We calculated ionisation energy and minimum direct gap for 13 films with (001) faces that contain selenium. The method was PBE and the program was CP2K. The results are collected in the table below. The atomic positions and cell shapes had already been relaxed with PBEsol. The present calculations start from those structures.

| crystal | crystal structure | film | ionisation energy (eV) | minimum direct gap (eV) |
|---|---|---|---|---|
| CsBSe3(001) | P2_1/c | 11.8 Å | 4.570 | 1.55 |
| ZrSeO(001) | P2_13 | 8.7 Å | 4.612 | 1.80 |
| Zr5Si5Se4O16(001) | – | 13 Å, Se at the surface | 4.623 | 0.78 |
| NbSeBr(001) | F-43m | 10.3 Å | 4.682 | 0.29 |
| OsSe2(001) | Pa-3 | 8.9 Å | 4.716 | 0.27 |
| Co2GeSeS2(001) | P2_1 | 11.1 Å | 5.078 | 0.27 |
| PdPtSe4(001) | P2_1/c | 5.9 Å | 5.156 | 1.10 |
| PdPtSe2S2(001) | P2_1/c | 5.6 Å | 5.169 | 0.82 |
| PdSeS(001) | P2_1/c | 5.8 Å | 5.188 | 0.77 |
| HfSe2(001) | P2_1/c | 16.2 Å | 5.334 | 1.03 |
| Na3PSeS3(001) | – | 14 Å, Se at the surface | 5.781 | 2.18 |
| TaInSe2S2(001) | P2_1/c | 12.7 Å | 5.817 | 0.48 |
| Hf2SeO3(001) | – | 10 Å, Se at the surface | 6.841 | 2.48 |

Of the crystals in the table, 3 contain oxygen. These have a mean minimum direct gap of 1.69 eV. The other crystals have a mean of 0.88 eV. The minimum direct gap and the ionisation energy show no clear relation in this table.